**Computed elastic constant C12, shear modulus and volume per atom of crystals that contain antimony**

Listed here are 15 crystals that contain antimony, each with its elastic constant C12, shear modulus and volume per atom as calculated in UPET at the PET-OMat-S level.

```
crystal       structure  C12 (GPa)  shear modulus (GPa)  volume per atom (Å³)
Zr2Co2SbAs          R3m      71.21                   79                17.761
VGaSb            P3_112      62.52                   74                17.232
Sr2VSbO6          Fm-3m     120.35                   65                13.035
Ga5SbAs2P2        I-4m2      21.32                   39                23.733
Hf3Nb3SnSb           R3      95.10                   38                20.242
Al5Sb2As2P          R3m      35.02                   34                25.510
AlB2Sb3           I-4m2      32.34                   33                22.063
Al2GaSb3          I-4m2      18.49                   29                30.169
LaSb          rock salt      14.11                   26                35.109
Al2Ga3Bi2Sb3        R3m      23.50                   25                31.516
Ga5Bi2Sb3           R3m      22.60                   24                31.515
In5SbAs3P           R3m      29.83                   24                30.324
Mg6Sb3As           R-3m      26.22                   21                28.160
La2CuRuSb4        P-4m2      41.91                   20                25.395
GaIn3Sb4            R3m      26.86                   18                34.969
```

Sorting the table by volume per atom shows the elastic constant C12 mostly falling, so crystals with a larger volume per atom usually have a lower elastic constant C12. One exception to this is In5SbAs3P, which has a larger volume per atom than Ga5SbAs2P2 (30.324 Å³ against 23.733 Å³), yet its elastic constant C12 of 29.83 GPa is higher than the 21.32 GPa of Ga5SbAs2P2. Of all the crystals in the table, Sr2VSbO6 has the highest elastic constant C12 at 120.35 GPa, while LaSb has the lowest at 14.11 GPa.